**Computed band gap and formation energy of selected crystals that contain lithium**

The table lists the band gap and formation energy of 9 crystals that contain lithium, calculated with PBEsol in Quantum ESPRESSO 7.5. Mean atomic masses are derived from the formulae and do not result from the calculations.

```
crystal                band gap (eV)  mean atomic mass (u)  formation energy (eV/atom)
KLiS2 (P3m1)                   1.332                  27.5                      -0.831
LiVP3HO10 (C2)                 0.000                  19.5                      -2.145
Li2Au5 (C2/m)                  0.000                 142.7                      -0.265
LiGa3Tl3Bi (P4mm)              0.000                 129.8                      -0.044
LiAgTe (half-Heusler)          0.678                  80.8                      -0.529
BaLiP (P-62m)                  0.701                  58.4                      -0.890
LiHf2BiO6 (R3)                 3.047                  66.9                      -2.733
LiCdHg6 (P4/mmm)               0.000                 165.4                      -0.126
Li2ScRhO4 (P-3m1)              1.009                  28.2                      -2.016
```

- The formation energy ranges from -2.733 eV/atom for LiHf2BiO6 to -0.044 eV/atom for LiGa3Tl3Bi.
- A higher mean atomic mass is mostly accompanied by a higher formation energy.
- For LiHf2BiO6 and KLiS2 the trend does not hold: LiHf2BiO6 has the higher mean atomic mass (66.9 u, 27.5 u for KLiS2), and its formation energy of -2.733 eV/atom is lower than the -0.831 eV/atom of KLiS2.